## Calculated work function and density of states near the Fermi level of films with (100) faces

For 19 films with (100) faces, the work function and density of states near the Fermi level were calculated with PBEsol in VASP, and the results are collected in the table.

```
crystal          crystal structure                    film  work function (eV)  DOS within 0.2 eV of the Fermi level (states/eV per atom)
Pt2Si(100)                  I4/mmm                   9.8 Å                 5.3                                                      0.420
OsB2(100)                     Pmmn                   8.6 Å                 5.2                                                      0.246
AgPd3(100)                  I4/mmm                   5.8 Å                 5.1                                                      1.286
CuSe2(100)                    Pnnm                   7.4 Å                 5.0                                                      0.595
NiB(100)                      Cmcm                   4.3 Å                 4.9                                                      0.563
AlCuRu2(100)                Pmn2_1                   6.5 Å                 4.9                                                      0.846
HfTi2(100)                       –  7 Å, Ti at the surface                 4.6                                                      1.785
ZnNiAs2Te2(100)             Pmn2_1                   8.7 Å                 4.5                                                      0.254
TiGa3(100)                       –  8 Å, Ga at the surface                 4.4                                                      0.730
Sb2Te3(100)                   Immm                   8.6 Å                 4.4                                                      0.491
TiNiSi2(100)                     –  8 Å, Ti at the surface                 4.3                                                      0.454
Ga2Pd4PbSb(100)                  –  7 Å, Pb at the surface                 4.3                                                      0.454
ZrNiGe2(100)                Pmn2_1                   5.9 Å                 4.2                                                      0.573
LaRhSi3(100)                  I4mm                   4.2 Å                 4.1                                                      0.655
Sn(100)                   I4_1/amd                  11.7 Å                 4.1                                                      0.516
Ti2SiGe(100)                  C2/m                   4.4 Å                 3.7                                                      0.522
HfTiN(100)                    Cmmm                   6.9 Å                 3.6                                                      0.706
Hf10Au2Pd3(100)                  –  8 Å, Au at the surface                 3.6                                                      0.904
BaSi(100)                     Cmcm                   5.0 Å                 2.3                                                      1.081
```

The highest density of states near the Fermi level in the table belongs to HfTi2(100) (1.785 states/eV per atom), the lowest to OsB2(100) (0.246 states/eV per atom). The density of states near the Fermi level does not follow the work function in any clear way for these crystals.